### Longitudinal speed of sound, mean nearest-neighbour distance and transverse speed of sound across crystals that contain gallium

The table below lists the longitudinal speed of sound, mean nearest-neighbour distance and transverse speed of sound of 8 crystals that contain gallium, calculated with r2SCAN in VASP.

```
crystal,structure,longitudinal speed of sound (km/s),mean nearest-neighbour distance (Å),transverse speed of sound (km/s)
YSc2GaN4,R-3m,7.9,2.25,4.40
MgGa2O4,spinel,7.6,1.98,4.09
AlGaSbP,Pm,5.3,2.44,3.05
Ga2SiSe,I-42d,5.1,2.43,2.94
Ga2CdSiAs4,I-42m,4.9,2.42,2.82
Mg3GaAs,Pm-3m,4.9,2.69,2.59
Ga4CoIr3,Im-3m,4.8,2.60,2.24
GaAgTe2,I-42d,3.5,2.68,1.79
```

Of the crystals in the table, Mg3GaAs has the largest mean nearest-neighbour distance, at 2.69 Å, and MgGa2O4 has the smallest, at 1.98 Å. As a rule, though with exceptions, a crystal whose mean nearest-neighbour distance is larger has a lower transverse speed of sound. Not every pair follows it, however. For AlGaSbP the mean nearest-neighbour distance is 2.44 Å and for Ga2CdSiAs4 it is 2.42 Å, so AlGaSbP has the larger mean nearest-neighbour distance, but its transverse speed of sound of 3.05 km/s is higher than the 2.82 km/s found for Ga2CdSiAs4.